Crystals that contain platinum: Young's modulus, elastic constant C13 and elastic constant C11

For 11 crystals that contain platinum, the Young's modulus, elastic constant C13 and elastic constant C11 were calculated with SevenNet-l3i5, using SevenNet 0.13.0, and the results are collected in the following table.

\begin{tabular}{lrrr}
\hline
crystal & Young's modulus (GPa) & C13 (GPa) & C11 (GPa) \\
\hline
Pt4Bi7Sb (R3) & 41 & 78.20 & 104 \\
Mg2Pt (P6\_222) & 56 & 57.12 & 111 \\
Fe3Pt2 (P4/mmm) & 97 & 50.11 & 186 \\
FePd6Pt (P4/mmm) & 151 & 116.38 & 187 \\
MnNi6Pt (P4/mmm) & 195 & 158.52 & 252 \\
MnCoNi3Pt3 (P-4m2) & 225 & 179.72 & 291 \\
MnFeNi3Pt3 (P-4m2) & 197 & 216.19 & 303 \\
Al2Pt9Ge (P-3m1) & 170 & 165.81 & 307 \\
Co3PdPt2 (P4/mmm) & 205 & 137.96 & 330 \\
CoPt (WC type) & 182 & 149.30 & 339 \\
MnFeNi3Pt3 (P4mm) & 195 & 229.74 & 367 \\
\hline
\end{tabular}

The Young's modulus is highest for MnCoNi3Pt3, at 225 GPa, and lowest for Pt4Bi7Sb, at 41 GPa. As the elastic constant C13 increases, the Young's modulus mostly increases too. An exception is Al2Pt9Ge. Its elastic constant C13 of 165.81 GPa exceeds the 137.96 GPa of Co3PdPt2, but its Young's modulus, 170 GPa, is lower than that of Co3PdPt2, 205 GPa.